Calculated with r2SCAN in VASP 6.6.1: band gap and density of 10 crystals that contain sulfur. Mean atomic mass is a property of the formula, not a result of these runs.

```
crystal              band gap (eV)  mean atomic mass (u)  density (g/cm³)
V2MoS6 (P4_2/mnm)              0.0                 43.35            4.048
CuBSeS (I2_12_12_1)            1.8                 46.35            4.994
TiMoS3 (P2_1/m)                0.0                 48.00            4.696
Cu3AsS4 (Pmn2_1)               0.2                 49.23            4.523
Cu3SbS4 (Pmm2)                 0.0                 55.08            4.649
Ag2SbPS6 (Cm)                  1.1                 56.08            3.970
MnCdS2 (R3m)                   1.1                 57.87            4.038
GaTlS2 (I4/mcm)                1.0                 84.56            5.852
PbSnS2 (Pmm2)                  0.0                 97.51            6.212
HfTeS (R3m)                    0.4                112.72            6.836
```

Across these crystals, density does not follow band gap in any clear way.